For 10 crystals that contain sulfur, the mean nearest-neighbour distance, density and band gap were computed with SCAN in GPAW. The table shows them. The mean atomic mass in the table is not a calculated result. It follows from the formula.

| crystal | mean nearest-neighbour distance (Å) | density (g/cm³) | mean atomic mass (u) | band gap (eV) |
|---|---|---|---|---|
| GeS (rock salt) | 2.6921 | 4.46 | 52.3 | 0.00 |
| Li2NbAgS4 (P-42m) | 2.3760 | 2.60 | 42.9 | 2.35 |
| HgS (zinc blende) | 2.5597 | 7.48 | 116.3 | 0.00 |
| Li4SeS (P4/mmm) | 2.5138 | 2.30 | 23.1 | 3.47 |
| ScAgTeS (Pmm2) | 2.5639 | 5.58 | 78.1 | 0.22 |
| Cd2TeS (P3m1) | 2.6106 | 5.39 | 96.1 | 0.39 |
| LiScS2 (R-3m) | 2.5970 | 2.69 | 29.0 | 1.94 |
| Mg3CdS4 (P-43m) | 2.4590 | 2.81 | 39.2 | 3.26 |
| CdS (wurtzite) | 2.5348 | 4.77 | 72.2 | 1.54 |
| Li3NbS4 (P-43m) | 2.3645 | 1.81 | 30.2 | 3.13 |

Split the table by whether the crystals contain lithium: the 4 that do average 2.72 eV in band gap, the others 0.90 eV. As a tendency, a larger band gap goes with a lower mean atomic mass. An exception is Cd2TeS: its band gap is larger than that of GeS (0.39 eV against 0.00 eV), yet its mean atomic mass is higher (96.1 u against 52.3 u).